## Crystals of space group I-4m2 that contain oxygen: band gap and elastic constant C11

Each of the 11 crystals of space group I-4m2 that contain oxygen in the table has its band gap and elastic constant C11 listed, as calculated with PBEsol in the unnamed plane-wave code.

| crystal | band gap (eV) | C11 (GPa) |
|---|---|---|
| TaWO4 | 0.000 | 781.12 |
| VWO4 | 0.000 | 733.22 |
| MgZn4O5 | 1.010 | 215.05 |
| NbGaO4 | 1.828 | 326.60 |
| NbInO4 | 2.020 | 316.17 |
| TiSiO4 | 2.151 | 392.13 |
| ScTaO4 | 2.732 | 396.43 |
| YTaSi2O8 | 3.477 | 404.80 |
| Hf2SiSnO8 | 3.478 | 329.36 |
| ZrHfO4 | 4.034 | 346.60 |
| Hf2SiGeO8 | 4.801 | 396.82 |

TaWO4 tops the table in elastic constant C11 with 781.12 GPa, while MgZn4O5 comes last with 215.05 GPa. We see no clear relation between the band gap and the elastic constant C11 here.

Whether all of these crystals can be made is not something these calculations tell us, and some are known only on paper.